# The volume per atom, formation energy and band gap of crystals that contain aluminium

I used the unnamed code with PBE+D3(BJ) to calculate the volume per atom, formation energy and band gap for 10 crystals that contain aluminium. The table gives the values I obtained.

```
crystal    structure  volume per atom (Å³)  formation energy (eV/atom)  band gap (eV)
AlBiO3           R-3                  13.9                     -2.1058          2.903
Al3B5N8           Pm                  10.1                     -0.7844          2.385
AlB5N6          Amm2                   9.9                     -0.9898          2.313
AlBAs2          Amm2                  20.8                      0.4577          0.000
Al2AsBr           Cm                  27.1                     -0.3210          0.000
AlGaTeSe2        R3m                  22.9                     -0.4614          0.000
AlB5PN5           Cm                  11.9                     -0.8819          0.000
NaAlTe2         Amm2                  27.6                     -0.4395          0.000
AlB5P6          Amm2                  16.3                      0.1503          0.000
AlB5As6         Amm2                  18.5                      0.4963          0.000
```

I found the highest formation energy for AlB5As6, at 0.4963 eV/atom, while the lowest belongs to AlBiO3, at -2.1058 eV/atom. In general I found that a larger band gap goes together with a lower formation energy, but not in every case. For Al3B5N8 and AlB5N6, the relation is reversed. The band gap of Al3B5N8 is larger (2.385 eV against 2.313 eV), but its formation energy is higher (-0.7844 eV/atom against -0.9898 eV/atom). The crystals AlB5N6 -0.9898 eV/atom, AlB5P6 0.1503 eV/atom, AlB5As6 0.4963 eV/atom differ only in one element, which moves down a group. Along this series the formation energy increases every time.